Table of mean nearest-neighbour distances for crystals that contain zirconium

In this round I calculated mean nearest-neighbour distances for 11 crystals that contain zirconium using VASP with PBEsol, and I list the values here. I list the mean atomic mass for reference. It comes from the chemical formula, not from the calculations. Whether all of these crystals can actually be made is not shown by calculations like these, and some of them exist only on paper.

```
crystal              mean atomic mass (u)  mean nearest-neighbour distance (Å)
ZrNb2Mo3N6 (P3m1)                      54                                2.182
Zr4Ru2N (Fd-3m)                        83                                2.454
ZrAg3B2 (P6/mmm)                       73                                2.418
ZrTiWC2 (R3m)                          69                                2.149
Sc2ZrAs2S2 (Pmmm)                      56                                2.593
Zr6FeS2 (P-62m)                        74                                2.665
Sr2ZrRuO6 (Amm2)                       46                                2.151
BaZrTiSnO6 (P4mm)                      49                                2.075
BaSrZrNbO6 (Pmmm)                      51                                2.198
ZrCo6Si3Ge3 (P-6m2)                    57                                2.379
Zr4Nb2C3N3 (P3m1)                      52                                2.257
```

Among these results, BaZrTiSnO6 has the smallest mean nearest-neighbour distance (2.075 Å) and Zr6FeS2 the largest mean nearest-neighbour distance (2.665 Å). On the whole, a higher mean atomic mass is mostly found in the crystals whose mean nearest-neighbour distance is larger. I note an exception in Zr4Nb2C3N3 compared with ZrTiWC2: its mean nearest-neighbour distance is larger (2.257 Å versus 2.149 Å), while its mean atomic mass is lower (52 u versus 69 u). ZrTiWC2 and Sr2ZrRuO6 have nearly the same mean nearest-neighbour distance (2.149 Å and 2.151 Å), yet their mean atomic mass differs clearly, at 69 u against 46 u.